### Calculated mean nearest-neighbour distance and surface energy of films that contain sulfur

Below are the mean nearest-neighbour distance and surface energy of 12 films that contain sulfur. None of these numbers comes from experiment. They were all calculated in UPET 0.3.1 at the PET-OMAD-S+D3(BJ) level.

| crystal | crystal structure | film | mean nearest-neighbour distance (Å) | surface energy (J/m²) |
|---|---|---|---|---|
| Al2CS(11-20) | R3m | 6.9 Å | 1.99 | 1.583 |
| ZnS(11-20) | wurtzite | 5.7 Å | 2.26 | 0.769 |
| CuInS2(110) | I-42d | 7.8 Å | 2.27 | 0.764 |
| MgZnHgS3(11-20) | P3m1 | 4.0 Å | 2.28 | 0.500 |
| Zn3Se2S(100) | Cmc2_1 | 11.7 Å | 2.33 | 0.638 |
| ZnCdSeS(11-20) | R3m | 6.1 Å | 2.35 | 0.674 |
| Ir2SbAsS2(001) | P2_1 | 11.8 Å | 2.35 | 1.887 |
| MgZnCd2S4(010) | Cm | 10.0 Å | 2.36 | 0.658 |
| CdS(10-10) | wurtzite | 10.7 Å | 2.46 | 0.604 |
| Cd5SeS4(11-20) | R3m | 6.2 Å | 2.47 | 0.655 |
| Hg3TeS2(11-20) | P3m1 | 8.5 Å | 2.52 | 0.348 |
| Cs2HfS3(010) | P2_1/m | 7.7 Å | 2.67 | 0.445 |

The mean nearest-neighbour distance and the surface energy tend to move in opposite directions in this table. A crystal with a larger mean nearest-neighbour distance will most often have a lower surface energy. A few may break the pattern. Here is a case that breaks the rule. MgZnCd2S4(010) has a mean nearest-neighbour distance of 2.36 Å, MgZnHgS3(11-20) one of 2.28 Å. So the mean nearest-neighbour distance is larger for MgZnCd2S4(010). Its surface energy is 0.658 J/m², though, and that is higher than 0.500 J/m² for MgZnHgS3(11-20). Which crystal has the highest surface energy? It is Ir2SbAsS2(001), at 1.887 J/m². The lowest belongs to Hg3TeS2(11-20), at 0.348 J/m².